For 8 crystals of space group Ibam that contain oxygen, the effective electron mass, lattice parameter b and band gap were calculated with PBE using VASP 6.6.1. The results are collected in the following table.

| crystal | electron mass (mₑ) | b (Å) | band gap (eV) |
|---|---|---|---|
| ZnSiO3 | 0.459 | 11.02 | 3.407 |
| Sr2I2O | 0.303 | 13.04 | 3.297 |
| Ba2I2O | 0.560 | 14.03 | 3.064 |
| ZnGeO3 | 0.323 | 10.08 | 2.321 |
| KAuO5 | 1.378 | 9.83 | 1.783 |
| ZnSnO3 | 0.291 | 11.35 | 1.426 |
| Na2ZnO2 | 0.293 | 8.96 | 1.399 |
| LiAg3O2 | 1.234 | 10.00 | 0.765 |

For the crystals listed, the lattice parameter b gives no reliable indication of the effective electron mass. For the 4 crystals that contain zinc, the effective electron mass averages 0.342 mₑ. The corresponding figure for the other crystals is 0.869 mₑ. No crystal in the table exceeds the effective electron mass of KAuO5, which is 1.378 mₑ, and none falls below that of ZnSnO3, which is 0.291 mₑ. Along the series ZnSiO3 0.459 mₑ, ZnGeO3 0.323 mₑ, ZnSnO3 0.291 mₑ, in which a single element is exchanged for the one below it in its group, the effective electron mass becomes smaller at each step.